## Worked example: effective electron mass and effective hole mass of crystals of four elements

The effective electron mass and effective hole mass of 7 crystals of four elements were calculated with RPBE in SIESTA, and the results are collected in the following table. The mean atomic mass is fixed by the formula, so it is not among the calculated results.

| crystal | structure | mean atomic mass (u) | electron mass (mₑ) | hole mass (mₑ) |
|---|---|---|---|---|
| Sc2TaNbO8 | P2 | 41 | 2.0 | 2.62 |
| CsRbPtCl6 | F-43m | 70 | 1.2 | 3.71 |
| HfTiSi2O8 | Immm | 34 | 0.8 | 1.89 |
| La2InBiO6 | P-6m2 | 70 | 0.7 | 1.20 |
| ScAl2InO6 | R3 | 31 | 0.4 | 2.26 |
| K2CuBiBr6 | Fm-3m | 83 | 0.3 | 0.45 |
| BeCdSeS | P3m1 | 58 | 0.2 | 0.38 |

The effective hole mass and the effective electron mass tend to rise together: where the effective hole mass is larger, the effective electron mass is usually larger too. One exception is CsRbPtCl6 compared with Sc2TaNbO8. Its effective hole mass of 3.71 mₑ exceeds the 2.62 mₑ of Sc2TaNbO8, while its effective electron mass of 1.2 mₑ is smaller than the 2.0 mₑ of Sc2TaNbO8.